# Calculated maximum atomic spin moment, density of states near the Fermi level and change in volume per atom for point defects in crystals that contain nickel

What follows is a table of 9 point defects in crystals that contain nickel. The maximum atomic spin moment, density of states near the Fermi level and change in volume per atom in it were calculated at the PBEsol level with the unnamed plane-wave code.

```
crystal    crystal structure                      defect  max. spin moment of an atom (μB)  DOS within 0.4 eV of the Fermi level (states/eV per atom)  change in volume (%)
KNi2Se2               I4/mmm  Mn-doped, cell of 25 atoms                             2.990                                                        1.0                  1.20
FeNi3             Cu3Au type   W-doped, cell of 32 atoms                             2.857                                                        0.9                  1.42
Fe2Co3Ni3               Fmmm                    8.33% Al                             2.642                                                        0.9                  0.68
TaNi5                  F-43m  Fe-doped, cell of 24 atoms                             2.628                                                        0.9                  0.48
Al2NiO4               spinel  Sn-doped, cell of 56 atoms                             1.506                                                        0.4                  2.01
Ni3Pt4                    Cm                    16.7% Ag                             0.747                                                        1.4                  3.06
Ni                       hcp                    2.78% Cu                             0.693                                                        1.6                  0.30
InNi               CsCl type                    6.25% Co                             0.505                                                        0.5                 −0.15
ZrNi2Si2              I4/mmm  Co-doped, cell of 25 atoms                             0.129                                                        0.6                 −0.18
```

Of all the entries, Sn-doped Al2NiO4 has the lowest density of states near the Fermi level (0.4 states/eV per atom), while Ni with 2.78% Cu has the highest (1.6 states/eV per atom). Density of states near the Fermi level and maximum atomic spin moment don't seem to be connected in any obvious way here.